Crystals of space group R3m: calculated band gaps

We report the band gaps of 10 crystals of space group R3m, calculated at the HSE06 level with VASP. The geometries used here were obtained from earlier relaxations with PBEsol. The mean atomic mass listed in the table is obtained from the composition alone and not from the calculations.

| crystal | band gap (eV) | mean atomic mass (u) |
|---|---|---|
| AgBiTe2 | 0.8 | 143.0 |
| BePb3SeS3 | 0.9 | 100.7 |
| CuSbSeO | 1.0 | 70.1 |
| YInN2 | 1.6 | 57.9 |
| Al5As2P3 | 2.0 | 37.8 |
| LiScTe2 | 2.1 | 76.8 |
| ScInN2 | 2.3 | 46.9 |
| Zn4CdS5 | 2.8 | 53.4 |
| BaSrZr2O6 | 4.9 | 50.3 |
| YAlO3 | 5.6 | 32.8 |

The band gap and the mean atomic mass broadly move in opposite directions: where the former is larger, the latter is usually lower. Comparing Zn4CdS5 with Al5As2P3 illustrates a departure from the trend. With a band gap of 2.8 eV against 2.0 eV, Zn4CdS5 might be expected to follow the pattern, yet its mean atomic mass of 53.4 u is higher than the 37.8 u found for Al5As2P3.